Below are the electronic permittivity and lattice parameter a of 8 crystals of space group Pm-3m that contain fluorine, all calculated with PBE in Quantum ESPRESSO.

| crystal | electronic relative permittivity | a (Å) |
|---|---|---|
| Sr3CaF8 | 2.228 | 5.77 |
| Ba3CdF8 | 2.464 | 6.08 |
| BaSr3F8 | 2.251 | 5.97 |
| Ca3PbF8 | 2.527 | 5.64 |
| CsNa3F4 | 2.036 | 5.33 |
| Ba3PbF8 | 2.546 | 6.20 |
| Sr3PbF8 | 2.472 | 5.89 |
| Mg3PbF8 | 2.525 | 5.30 |

In terms of lattice parameter a, the range runs from 5.30 Å for Mg3PbF8 up to 6.20 Å for Ba3PbF8. I can't see any clear relation between the electronic permittivity and the lattice parameter a in this table. The series Mg3PbF8 5.30 Å, Ca3PbF8 5.64 Å, Sr3PbF8 5.89 Å, Ba3PbF8 6.20 Å replaces one element by the next one down its group, and each step raises the lattice parameter a.